The table lists distance to the site's neighbours, substitution energy and change in volume per atom for 6 aluminium-doped crystals that contain carbon. All values were calculated with MACE-MPA-0+D3(BJ) in MACE 0.3.16.

| crystal | crystal structure | defect | mean distance to neighbours (Å) | substitution energy (eV) | change in volume (%) |
|---|---|---|---|---|---|
| SiC | P6_3mc | Al-doped, cell of 48 atoms | 1.967 | 0.795 | 0.7 |
| HfSiC2 | P3m1 | Al-doped, cell of 32 atoms | 2.095 | 0.774 | 1.3 |
| Si5SnC6 | P3m1 | Al-doped, cell of 36 atoms | 2.001 | 0.622 | 0.8 |
| ZrSiC2 | R3m | Al-doped, cell of 28 atoms | 2.162 | 0.139 | 1.3 |
| SnC | zinc blende | Al-doped, cell of 32 atoms | 2.048 | -1.180 | -1.9 |
| C | Ia-3 | Al-doped, cell of 32 atoms | 1.875 | 3.016 | 3.1 |

Al-doped C has the highest substitution energy in the table, 3.016 eV. Al-doped SnC has the lowest substitution energy, -1.180 eV. Substitution energy and distance to the site's neighbours tend to move in opposite directions. Where the substitution energy is higher, the distance to the site's neighbours is mostly smaller. Al-doped HfSiC2 goes against this: its substitution energy is higher than that of Al-doped Si5SnC6 (0.774 eV against 0.622 eV), yet its distance to the site's neighbours is larger (2.095 Å against 2.001 Å).

Defect energies are for neutral defects, with atoms exchanged with the pure elements.